**A comparison of formation energy, elastic constant C13, elastic constant C11 and Young's modulus among crystals of three elements**

The entries of the following table give the formation energy, elastic constant C13, elastic constant C11 and Young's modulus of 7 crystals of three elements, as computed with PET-MAD-S 1.6 in UPET.

```
crystal,structure,formation energy (eV/atom),C13 (GPa),C11 (GPa),Young's modulus (GPa)
NaCuBr2,P4/mmm,-1.030,23.44,54.22,37
Pb4TeSe3,R3m,-0.620,15.52,33.61,27
HgCdTe2,P3m1,-0.394,24.55,58.86,37
Zn3Te2S,I4/mmm,-0.367,28.88,99.35,65
Al2CuRh,P3m1,-0.230,80.16,193.84,152
V3W2C5,I-4m2,0.142,192.79,292.29,156
GeSnPb2,P3m1,0.185,25.21,63.02,42
```

In these crystals, a higher elastic constant C13 generally goes along with a higher formation energy. The trend does not hold for every pair. For Al2CuRh the elastic constant C13 is 80.16 GPa, higher than the 25.21 GPa of GeSnPb2, but the formation energy of Al2CuRh is -0.230 eV/atom, which is lower than the 0.185 eV/atom found for GeSnPb2. Of the crystals listed, GeSnPb2 has the highest formation energy (0.185 eV/atom), while the lowest formation energy belongs to NaCuBr2 (-1.030 eV/atom).